**Computed lattice parameter a and density, crystals of space group I4/mmm that contain selenium**

Calculations with WC in GPAW gave the lattice parameter a and density shown below for 6 crystals of space group I4/mmm that contain selenium. Unlike the other columns, the mean atomic mass is fixed by the formula alone.

| crystal | mean atomic mass (u) | a (Å) | density (g/cm³) |
|---|---|---|---|
| Sc2SeO2 | 40 | 3.5852 | 4.63 |
| Ge3Te2Se | 92 | 4.1043 | 6.27 |
| Bi2SeO2 | 106 | 3.8734 | 9.64 |
| Cd3Te2Se | 112 | 4.1531 | 7.31 |
| Sn3Te2Se | 115 | 4.3701 | 6.49 |
| Pb3Te2Se | 159 | 4.4782 | 8.36 |

Sorting by mean atomic mass shows a tendency: a higher mean atomic mass is usually paired with a larger lattice parameter a. Bi2SeO2 departs from the tendency relative to Ge3Te2Se: a higher mean atomic mass (106 u against 92 u) with a smaller lattice parameter a (3.8734 Å against 4.1043 Å).